### Computed band gaps for a set of crystals of space group R32

The table below collects the calculated band gaps of 10 crystals of space group R32, obtained with LDA in Quantum ESPRESSO 7.5. Prior to the calculations, PBEsol was used to relax the crystal structures. Only the mean atomic mass was not calculated, since it follows directly from the formula.

| crystal | mean atomic mass (u) | band gap (eV) |
|---|---|---|
| YSc3B4O12 | 22.95 | 4.5 |
| LaSc3B4O12 | 25.45 | 4.3 |
| AlGaO3 | 28.94 | 4.0 |
| ScGaO3 | 32.54 | 3.8 |
| LaScO3 | 46.37 | 3.7 |
| AlInO3 | 37.96 | 2.5 |
| Sc2ZrPbO6 | 48.43 | 2.3 |
| GaInO3 | 46.51 | 1.6 |
| Ta3Nb3Si2 | 109.72 | 0.0 |
| Hf3Nb3Si2 | 108.79 | 0.0 |

As a rule, the band gap tends to be smaller where the mean atomic mass is higher. Against this tendency, LaScO3 has a higher mean atomic mass than AlInO3 (46.37 u against 37.96 u) but a larger band gap (3.7 eV against 2.5 eV).

Although LaScO3 and GaInO3 are almost alike in mean atomic mass, at 46.37 u and 46.51 u, their band gaps of 3.7 eV and 1.6 eV are clearly apart. Splitting the table, the 5 crystals that contain scandium average 3.7 eV in band gap, and the rest 1.6 eV.